# Crystals of three elements: calculated cohesive energy, mean nearest-neighbour distance and density

Listed here are 8 crystals of three elements together with their cohesive energy, mean nearest-neighbour distance and density, as calculated in the unnamed code with VASP 6.6.1 at the AFQMC level. No calculation is needed for the mean atomic mass, which is determined by the formula.

| crystal | cohesive energy (eV/atom) | mean atomic mass (u) | mean nearest-neighbour distance (Å) | density (g/cm³) |
|---|---|---|---|---|
| RbZnF3 (cubic perovskite) | 3.8 | 41.6 | 2.222 | 4.99 |
| KZnF3 (cubic perovskite) | 3.8 | 32.3 | 2.195 | 4.02 |
| MgBeC (half-Heusler) | 4.1 | 15.1 | 2.132 | 2.52 |
| SiPbO3 (cubic perovskite) | 5.3 | 56.7 | 2.000 | 9.34 |
| SrGeO3 (cubic perovskite) | 5.3 | 41.6 | 2.055 | 6.33 |
| CaGeO3 (cubic perovskite) | 5.3 | 32.1 | 2.021 | 5.13 |
| SrSiO3 (cubic perovskite) | 6.0 | 32.7 | 1.978 | 5.57 |
| CaSiO3 (cubic perovskite) | 6.1 | 23.2 | 1.936 | 4.22 |

The cohesive energy and the mean nearest-neighbour distance tend to move in opposite directions across the table. The mean nearest-neighbour distance ranges from 1.936 Å for CaSiO3 to 2.222 Å for RbZnF3.